## Calculated Debye temperature and maximum zone-centre phonon frequency without LO shift for crystals of two elements

Below are the Debye temperature and maximum zone-centre phonon frequency without LO shift for 7 crystals of two elements. All values were calculated with r2SCAN using the unnamed code.

| crystal | structure | elastic Debye temperature (K) | max. phonon at Γ, no LO shift (cm⁻¹) |
|---|---|---|---|
| RbF | rock salt | 225.18 | 157.43 |
| Cu3N | ReO3 type | 360.00 | 667.92 |
| LuAl2 | cubic Laves | 408.21 | 431.29 |
| Al2Ru | Fddd | 591.76 | 476.35 |
| Si3Ge | R3m | 550.01 | 499.92 |
| TaPt3 | Cu3Au type | 255.69 | 158.67 |
| TaGe | rock salt | 318.13 | 237.03 |

- For the Debye temperature, the extremes are Al2Ru at 591.76 K and RbF at 225.18 K.
- A higher Debye temperature mostly goes with a higher maximum zone-centre phonon frequency without LO shift in this table.
- Against this tendency, Al2Ru has a higher Debye temperature than Cu3N (591.76 K against 360.00 K) and still a lower maximum zone-centre phonon frequency without LO shift (476.35 cm⁻¹ against 667.92 cm⁻¹).